The following table reports calculated minimum direct gap and electron affinity for 11 films that contain sulfur. The calculations were made with revPBE, and GPAW 26.7.0 was used throughout. Before these calculations, the structures were relaxed with a different method, PBE.

\begin{tabular}{lrrrr}
\hline
crystal & crystal structure & film & minimum direct gap (eV) & electron affinity (eV) \\
\hline
GaCuS2(110) & I-42d & 7.6 Å & 1.39 & 3.85 \\
CdS(11-20) & wurtzite & 6.3 Å & 2.11 & 3.94 \\
SrPbS2(001) & – & 12 Å, Pb at the surface & 1.48 & 3.10 \\
Mg2Zn8Se5S5(11-20) & – & 8 Å, Se at the surface & 2.55 & 3.39 \\
Zn6Cd2TeS7(11-20) & – & 8 Å, Te at the surface & 2.32 & 3.57 \\
MgHgS2(11-20) & R3m & 4.1 Å & 2.67 & 3.38 \\
SrS(001) & – & 12 Å, Sr at the surface & 2.69 & 1.77 \\
Zn3CdSe2S2(11-20) & P3m1 & 8.0 Å & 2.03 & 3.79 \\
Mg2Zn8Te5S5(11-20) & – & 8 Å, Te at the surface & 2.40 & 3.13 \\
CoSbS(001) & P2\_13 & 11.7 Å & 0.23 & 4.21 \\
SnS(010) & Pnma & 6.0 Å & 1.01 & 4.14 \\
\hline
\end{tabular}

The largest minimum direct gap in the table belongs to SrS(001) (2.69 eV). The smallest is that of CoSbS(001) (0.23 eV). A tendency is apparent: the electron affinity is mostly smaller in those crystals where the minimum direct gap is larger. An exception is found in Mg2Zn8Se5S5(11-20) and SrPbS2(001). The minimum direct gap of Mg2Zn8Se5S5(11-20) is larger (2.55 eV against 1.48 eV), but its electron affinity, at 3.39 eV, is larger than that of SrPbS2(001), at 3.10 eV. MgHgS2(11-20) and SrS(001) have nearly the same minimum direct gap (2.67 eV and 2.69 eV) but clearly different values of electron affinity (3.38 eV and 1.77 eV).